For 6 point defects in crystals that contain tellurium I calculated the change in volume per atom and density of states near the Fermi level with PBE+D3(BJ), using VASP. The results are in the table.

| crystal | crystal structure | defect | change in volume (%) | DOS within 0.4 eV of the Fermi level (states/eV per atom) |
|---|---|---|---|---|
| GaTe | P6_3/mmc | Sn-doped, cell of 32 atoms | 0.93 | 0.1 |
| HfSnTeSe3 | P3m1 | 3.7% Cl | 0.29 | 0.2 |
| Pt2TeSe2S | Pm | 25% As | −1.95 | 0.3 |
| Zr2Hf3Te5S5 | P3m1 | 25% Sc | −0.27 | 0.3 |
| WTe2 | Pmn2_1 | 6.25% Sb | −1.16 | 0.3 |
| MoTe2 | P2_1/m | 6.25% Sb | −0.83 | 0.4 |

There was a general tendency for a higher density of states near the Fermi level to go with a smaller change in volume per atom. One exception was MoTe2 with 6.25% Sb: its density of states near the Fermi level was higher than that of Pt2TeSe2S with 25% As (0.4 states/eV per atom against 0.3 states/eV per atom), yet its change in volume per atom was larger (−0.83 % against −1.95 %). Of all the crystals in the table, Sn-doped GaTe came out with the largest change in volume per atom, 0.93 %, while Pt2TeSe2S with 25% As came out with the smallest change in volume per atom, −1.95 %.